# Crystals that contain magnesium: volume per atom, formation energy, band gap and density of states near the Fermi level

Here are the volume per atom, formation energy, band gap and density of states near the Fermi level of 8 crystals that contain magnesium, as obtained from PBE calculations with VASP.

| crystal | structure | volume per atom (Å³) | formation energy (eV/atom) | band gap (eV) | DOS within 0.2 eV of the Fermi level (states/eV per atom) |
|---|---|---|---|---|---|
| MgFeO2 | R-3m | 9.74 | −1.80 | 0.00 | 0.45 |
| Mg2Cu3O5 | R3m | 11.86 | −1.30 | 0.00 | 0.74 |
| MgZnCu2O4 | Pmmm | 9.72 | −1.24 | 0.00 | 0.37 |
| Mg2PdPt | Heusler | 16.00 | −0.80 | 0.00 | 0.37 |
| Mg4As2S | P4/mmm | 22.21 | −0.55 | 0.00 | 0.41 |
| Lu2MgC2 | P-3m1 | 15.32 | −0.04 | 0.00 | 0.05 |
| Mg2Zn | C2/c | 19.61 | −0.03 | 0.00 | 0.31 |
| MgTl2C2 | P-3m1 | 17.51 | 1.26 | 0.00 | 0.36 |

MgZnCu2O4 sits at the low end with a volume per atom of 9.72 Å³, and Mg4As2S at the high end with 22.21 Å³. There is a tendency for the volume per atom to be larger where the formation energy is higher. The trend breaks for MgTl2C2 and Mg4As2S. Although MgTl2C2 has the higher formation energy of the two (1.26 eV/atom and −0.55 eV/atom), its volume per atom is smaller, at 17.51 Å³ against 22.21 Å³. Averaged over the 3 entries that contain oxygen, the volume per atom is 10.44 Å³. The remaining crystals average 18.13 Å³.